Here are 12 crystals with the rock-salt structure with their Fermi velocity, density and lattice parameter a, calculated with HSE06 using VASP.

| crystal | mean Fermi velocity (×10⁵ m/s) | density (g/cm³) | a (Å) |
|---|---|---|---|
| HgTe | 8.9 | 9.73 | 6.073 |
| PdTe | 11.9 | 9.15 | 5.539 |
| CdTe | 5.2 | 7.11 | 6.074 |
| InTe | 10.6 | 6.74 | 6.206 |
| YO | 10.2 | 6.41 | 4.774 |
| YTe | 9.6 | 6.24 | 6.130 |
| YSe | 10.0 | 5.92 | 5.731 |
| ZrS | 9.4 | 5.87 | 5.187 |
| AlTe | 11.1 | 5.24 | 5.810 |
| ScSe | 8.7 | 5.12 | 5.438 |
| YS | 10.5 | 4.84 | 5.497 |
| TiP | 7.4 | 4.34 | 4.940 |

Between the Fermi velocity and the density there is no clear connection in these results.